## Minimum direct gap and effective electron mass for crystals that contain oxygen

I calculated the minimum direct gap and effective electron mass of 10 crystals that contain oxygen with PBEsol, using SIESTA 5.4.2, and put the results in the table below. The structures were relaxed beforehand with r2SCAN, not with the method used for these values. The mean atomic mass column comes straight from the chemical formula, not from the calculations.

| crystal | structure | minimum direct gap (eV) | electron mass (mₑ) | mean atomic mass (u) |
|---|---|---|---|---|
| Sr2SnO4 | I4/mmm | 3.006 | 0.35 | 51 |
| HfSnO4 | R-3m | 2.699 | 0.35 | 60 |
| CsKNb2O6 | P4/mmm | 1.353 | 0.37 | 45 |
| LuYAl2O6 | P2_1/c | 2.760 | 0.39 | 41 |
| Sc2GaInO6 | R3 | 3.212 | 0.42 | 37 |
| K3TaNb2O9 | Amm2 | 2.279 | 0.46 | 42 |
| TaAsO4 | P-4m2 | 1.486 | 0.48 | 53 |
| LaYAl2O6 | P2_1/c | 3.219 | 0.49 | 38 |
| Hf2SiGeO8 | Cmm2 | 2.641 | 0.64 | 49 |
| Sr3Hf2TiO9 | P4/mmm | 2.150 | 0.66 | 54 |

Taking only the 3 crystals that contain hafnium, the average effective electron mass is 0.55 mₑ. The remaining crystals average 0.42 mₑ. For these entries the effective electron mass and the minimum direct gap look unrelated, at least without a clear trend one way or the other.